### Results for crystals of space group P2/m: density, mean nearest-neighbour distance and formation energy

For 7 crystals of space group P2/m, the density, mean nearest-neighbour distance and formation energy come from calculations with PBEsol in VASP 6.6.1. The table collects them. The formula alone gives the mean atomic mass. No calculation was needed for it.

\begin{tabular}{lrrrr}
\hline
crystal & mean atomic mass (u) & density (g/cm³) & mean nearest-neighbour distance (Å) & formation energy (eV/atom) \\
\hline
InAu3Sn & 164.9 & 12.92 & 2.7664 & -0.1422 \\
Sn3TeSe2 & 106.9 & 6.36 & 3.0047 & -0.3757 \\
GaAgHg2O4 & 80.3 & 9.37 & 2.0361 & -0.7173 \\
LiAg2 & 74.2 & 7.78 & 2.7565 & -0.1379 \\
ZrTiGe2 & 71.1 & 6.90 & 2.6509 & -0.6000 \\
HfTiN2 & 63.6 & 10.15 & 2.1463 & -1.9463 \\
Al7Ni5Pt2 & 62.3 & 8.28 & 2.4956 & -0.7558 \\
\hline
\end{tabular}

The formation energy and the mean nearest-neighbour distance tend to rise together. A higher formation energy usually comes with a larger mean nearest-neighbour distance. Compare LiAg2 with Sn3TeSe2. The formation energy is -0.1379 eV/atom for LiAg2 and -0.3757 eV/atom for Sn3TeSe2. The mean nearest-neighbour distance is 2.7565 Å for LiAg2 and 3.0047 Å for Sn3TeSe2, so it is smaller for the crystal with the higher formation energy. At the top of the range in mean nearest-neighbour distance is Sn3TeSe2, with 3.0047 Å. At the bottom is GaAgHg2O4, with 2.0361 Å.